Here we look at 14 crystals that contain aluminium. Their volume per atom, minimum direct gap and formation energy were calculated with PBE, using SIESTA 5.4.2, and are collected in the table. The calculations say nothing about whether each of these crystals can be made. Some of them exist only on paper so far.

```
crystal      structure  volume per atom (Å³)  minimum direct gap (eV)  formation energy (eV/atom)
Al6GaP7          I-4m2                  21.1                     1.62                      -0.615
AlInAs2          P-4m2                  26.6                     0.57                      -0.370
YSc2AlO6            R3                  11.8                     4.40                      -3.373
RbAlF4          P4/mbm                  14.3                     7.06                      -3.595
Al3In2As3P2        R3m                  25.0                     0.81                      -0.402
LuAl2GaS6           R3                  19.7                     1.79                      -1.239
AlInCdO4           R3m                  12.9                     1.03                      -1.970
Mg3AlGaO6          R3m                  11.4                     2.77                      -2.460
Sc2Al2InN5        R-3m                  10.7                     2.37                      -1.265
AlGa2In3N6          Cm                  13.8                     0.62                      -0.453
Al6P5N            P31m                  18.9                     1.56                      -0.698
Al8AsP7             Cm                  21.4                     1.55                      -0.629
AlGaAu2S4          I-4                  22.0                     0.47                      -0.471
Y3AlO6              R3                  12.9                     4.62                      -3.372
```

Here the minimum direct gap and the formation energy tend to move in opposite directions. Not every pair follows this. Although Al6GaP7 has a larger minimum direct gap than AlInCdO4 (1.62 eV against 1.03 eV), its formation energy is higher (-0.615 eV/atom against -1.970 eV/atom). In this set, no crystal has a formation energy above that of AlInAs2 (-0.370 eV/atom), and none has one below that of RbAlF4 (-3.595 eV/atom).